For 13 crystals of three elements, minimum optical phonon frequency, formation energy and mean nearest-neighbour distance were computed at the LDA level using CP2K and are summarized in the table. The mean atomic masses listed are formula-based values, not calculation results.

| crystal | structure | mean atomic mass (u) | min. optical phonon at Γ (cm⁻¹) | formation energy (eV/atom) | mean nearest-neighbour distance (Å) |
|---|---|---|---|---|---|
| MgSnO2 | P4mm | 43.8 | 202.35 | -1.8243 | 2.0395 |
| Ca3AsI3 | Pm-3m | 82.3 | 23.73 | -1.7565 | 3.0390 |
| Sn2CO6 | C2 | 38.4 | 90.92 | -1.4277 | 1.6197 |
| TiMoS4 | Cm | 45.3 | 146.02 | -1.1945 | 2.3789 |
| Al4P3N | Amm2 | 26.9 | 98.84 | -0.6992 | 2.1269 |
| In2SeS | P-6m2 | 85.2 | 18.66 | -0.5578 | 2.5673 |
| Sb2Se2O | P4/nmm | 83.5 | -55.80 | -0.5390 | 2.5042 |
| Pb7TeSe6 | C2/m | 146.6 | 29.85 | -0.4878 | 3.0062 |
| Fe2SeS | Pmc2_1 | 55.7 | 111.01 | -0.3639 | 2.1620 |
| Cd2AsBr | P3m1 | 94.9 | 28.48 | -0.3609 | 2.6098 |
| GeSn2Se6 | P-31m | 87.1 | 52.91 | -0.2485 | 2.5956 |
| BiSbSe3 | Cm | 113.5 | 35.66 | -0.2164 | 2.7049 |
| MnFeTe2 | P-4m2 | 91.5 | 88.72 | 0.0222 | 2.5455 |

The minimum optical phonon frequency ranges from -55.80 cm⁻¹ for Sb2Se2O to 202.35 cm⁻¹ for MgSnO2. A higher minimum optical phonon frequency is mostly accompanied by a smaller mean nearest-neighbour distance.

For BiSbSe3 and Sb2Se2O the trend does not hold: BiSbSe3 has the higher minimum optical phonon frequency (35.66 cm⁻¹, -55.80 cm⁻¹ for Sb2Se2O), and its mean nearest-neighbour distance of 2.7049 Å is larger than the 2.5042 Å of Sb2Se2O. For the subset of 6 crystals that contain selenium, the mean minimum optical phonon frequency is 32.05 cm⁻¹. For the remaining crystals it is 97.01 cm⁻¹. Negative entries in the phonon table denote imaginary frequencies, which indicate that the structure is not stable in this form.